Recorded below are the outward shift of the neighbours, maximum shift of a host atom and defect formation energy of 8 point defects in crystals that contain gallium. Every value was calculated with PBEsol using VASP 6.6.1.

```json
[
  {"crystal": "Al2Ga3P4N", "crystal structure": "R3m", "defect": "N-on-Al antisite (next to 4 P), cell of 30 atoms", "mean outward shift of neighbours (Å)": -0.26, "max. shift of a host atom (Å)": 0.37, "defect formation energy (eV)": 3.67},
  {"crystal": "Ga4SnSe7", "crystal structure": "Pc", "defect": "Sn-on-Se antisite (site 6 of 7), cell of 24 atoms", "mean outward shift of neighbours (Å)": -0.24, "max. shift of a host atom (Å)": 0.80, "defect formation energy (eV)": 1.94},
  {"crystal": "AlGaIn2S6", "crystal structure": "R3", "defect": "S vacancy (site 2 of 2), cell of 29 atoms", "mean outward shift of neighbours (Å)": -0.08, "max. shift of a host atom (Å)": 1.26, "defect formation energy (eV)": 1.91},
  {"crystal": "Ga2AsP", "crystal structure": "Cmm2", "defect": "As-on-P antisite (site 2 of 2), cell of 32 atoms", "mean outward shift of neighbours (Å)": 0.07, "max. shift of a host atom (Å)": 0.07, "defect formation energy (eV)": 0.19},
  {"crystal": "Hf2GaSb3", "crystal structure": "P-4m2", "defect": "Sb-on-Hf antisite, cell of 24 atoms", "mean outward shift of neighbours (Å)": 0.10, "max. shift of a host atom (Å)": 0.23, "defect formation energy (eV)": 3.13},
  {"crystal": "Ga3InO6", "crystal structure": "R3", "defect": "In-on-Ga antisite (site 2 of 3), cell of 40 atoms", "mean outward shift of neighbours (Å)": 0.11, "max. shift of a host atom (Å)": 0.16, "defect formation energy (eV)": 1.01},
  {"crystal": "GaCuO2", "crystal structure": "P6_3/mmc", "defect": "Ga vacancy, cell of 31 atoms", "mean outward shift of neighbours (Å)": 0.12, "max. shift of a host atom (Å)": 0.15, "defect formation energy (eV)": 6.98},
  {"crystal": "Al2Ga3SbAs4", "crystal structure": "R3m", "defect": "Sb-on-As antisite (site 4 of 4), cell of 30 atoms", "mean outward shift of neighbours (Å)": 0.14, "max. shift of a host atom (Å)": 0.15, "defect formation energy (eV)": 0.76}
]
```

No crystal in the table exceeds the Sb-on-As antisite in Al2Ga3SbAs4 in outward shift of the neighbours (0.14 Å), and none falls below the N-on-Al antisite in Al2Ga3P4N (-0.26 Å). The maximum shift of a host atom and the outward shift of the neighbours broadly run against each other: crystals whose maximum shift of a host atom is larger mostly have a smaller outward shift of the neighbours. The tendency fails for the S vacancy in AlGaIn2S6 relative to the N-on-Al antisite in Al2Ga3P4N: the maximum shift of a host atom is larger for the S vacancy in AlGaIn2S6 (1.26 Å, as against 0.37 Å), whereas the outward shift of the neighbours is larger (-0.08 Å, as against -0.26 Å).

The defects are treated as neutral, and the pure elements serve as the reference for the atoms exchanged.